### Computed densities of crystals of space group Amm2 that contain silver

Below you will find densities of 18 crystals of space group Amm2 that contain silver. The numbers come from PBEsol calculations run in VASP 6.6.1. The average atomic mass needs no calculation of this kind, since the formula fixes it.

| crystal | mean atomic mass (u) | density (g/cm³) |
|---|---|---|
| In2AgAuSn | 130.64 | 10.038 |
| Ti3Ag5 | 85.37 | 8.582 |
| CuAgO4 | 39.24 | 6.255 |
| Ag2BrCl | 82.77 | 6.497 |
| AgAu2PdPt2 | 166.40 | 17.491 |
| Ni2CuAg | 72.20 | 9.865 |
| Ti5Ag3 | 70.37 | 7.120 |
| In4Ag3 | 111.84 | 8.819 |
| AlGa7Ag4 | 78.88 | 6.942 |
| Ag2IBr | 105.64 | 6.689 |
| NiAgPdSn | 97.92 | 10.516 |
| Ca2AgGe | 65.16 | 4.364 |
| Ag2BrF | 78.66 | 6.957 |
| Ca2AgSn | 76.68 | 4.757 |
| Al4Ag3 | 61.65 | 6.149 |
| InAg9AuBi | 124.30 | 11.450 |
| AlAgS2 | 49.74 | 3.955 |
| Ga4Ag3 | 86.07 | 8.295 |

The density is highest for AgAu2PdPt2, at 17.491 g/cm³, and lowest for AlAgS2, at 3.955 g/cm³. Sorting by mean atomic mass mostly sorts by density as well: crystals with a higher mean atomic mass generally show a higher density. Ag2IBr and Ni2CuAg are a case where it does not hold. Ag2IBr has 105.64 u for mean atomic mass and Ni2CuAg has 72.20 u, yet the density of Ag2IBr is lower, at 6.689 g/cm³ against 9.865 g/cm³. Even with heavier atoms, Ag2IBr comes out less dense than Ni2CuAg. That is down to volume per atom: 26.2 Å³ for Ag2IBr versus 12.2 Å³ for Ni2CuAg. If we split the table, the 3 crystals that contain gold come to 12.993 g/cm³ on average for density, and the remaining ones to 7.051 g/cm³. Going down the group in the series Al4Ag3 6.149 g/cm³, Ga4Ag3 8.295 g/cm³, In4Ag3 8.819 g/cm³, the density rises at every step.